## Table of Fermi velocity, maximum zone-centre phonon frequency without LO shift and mean nearest-neighbour distance, crystals of space group P4/mmm

For 13 crystals of space group P4/mmm I calculated Fermi velocity, maximum zone-centre phonon frequency without LO shift and mean nearest-neighbour distance with r2SCAN. The runs were done in the unnamed plane-wave code, and the results are in the table.

| crystal | mean Fermi velocity (×10⁵ m/s) | max. phonon at Γ, no LO shift (cm⁻¹) | mean nearest-neighbour distance (Å) |
|---|---|---|---|
| HfTiB2 | 6.528 | 623.55 | 2.340 |
| Al2PtRh | 6.180 | 390.33 | 2.611 |
| In2Cu | 11.971 | 180.91 | 2.739 |
| AgAu | 12.603 | 151.95 | 2.876 |
| RuMo | 6.164 | 211.74 | 2.731 |
| ZrAlCN | 5.257 | 619.39 | 2.219 |
| Al2CoNi | 3.974 | 394.83 | 2.458 |
| TiAlW2 | 4.398 | 358.74 | 2.659 |
| Ga2PN | 5.365 | 393.24 | 2.365 |
| TaNbAg2 | 5.015 | 193.70 | 2.788 |
| BaHfZn2 | 4.745 | 155.19 | 2.991 |
| NbW3 | 8.070 | 263.28 | 2.768 |
| FePt | 5.382 | 239.92 | 2.684 |

Mean nearest-neighbour distance and maximum zone-centre phonon frequency without LO shift run against each other here: a larger mean nearest-neighbour distance mostly comes with a lower maximum zone-centre phonon frequency without LO shift. NbW3 goes against this: its mean nearest-neighbour distance is larger than that of RuMo (2.768 Å against 2.731 Å), yet its maximum zone-centre phonon frequency without LO shift is higher (263.28 cm⁻¹ against 211.74 cm⁻¹).